Crystals that contain cadmium: shear modulus and Debye temperature

The following table collects the calculated shear modulus and Debye temperature of 15 crystals that contain cadmium. The calculations were carried out in CP2K at the PBE+D3 level. No calculation enters the mean atomic mass, which is given by the formula of each crystal.

```
crystal	mean atomic mass (u)	shear modulus (GPa)	elastic Debye temperature (K)
Mg3CdO4 (Pm-3m)	31.17	85.87	634
Li4ZnCdCl8 (F-43m)	34.94	11.79	250
Li2CdCl4 (spinel)	38.30	9.42	216
MgCd3O4 (Pm-3m)	53.19	53.80	398
CdS (rock salt)	72.23	39.26	314
CdS (zinc blende)	72.23	16.65	214
Cd3Bi2S2Cl8 (C2/m)	73.53	11.19	175
Cd4SeS3 (P-43m)	78.10	15.19	198
Cd2SeS (P-4m2)	83.96	15.11	192
Cd4Se3S (P-43m)	89.83	14.08	180
CdSe (rock salt)	95.69	33.56	258
CdSe (zinc blende)	95.69	13.90	174
CdTe (wurtzite)	120.00	11.74	147
CdTe (zinc blende)	120.00	12.67	153
Cd3HgTe4 (P-43m)	131.03	12.27	144
```

Crystals with a higher shear modulus tend to have a higher Debye temperature as well. The tendency does not hold for CdSe (zinc blende) and Li2CdCl4. With a shear modulus of 13.90 GPa, CdSe (zinc blende) exceeds Li2CdCl4 (9.42 GPa), but the Debye temperature of CdSe (zinc blende), 174 K, is lower than that of Li2CdCl4, 216 K. A further exception is Cd2SeS, whose shear modulus of 15.11 GPa is higher than the 11.79 GPa of Li4ZnCdCl8, while its Debye temperature of 192 K is lower than that of Li4ZnCdCl8 (250 K). The shear modulus ranges from 9.42 GPa for Li2CdCl4 to 85.87 GPa for Mg3CdO4. Descending the group in the series CdS (zinc blende) 16.65 GPa, CdSe (zinc blende) 13.90 GPa, CdTe (zinc blende) 12.67 GPa, the shear modulus drops from each member to the next.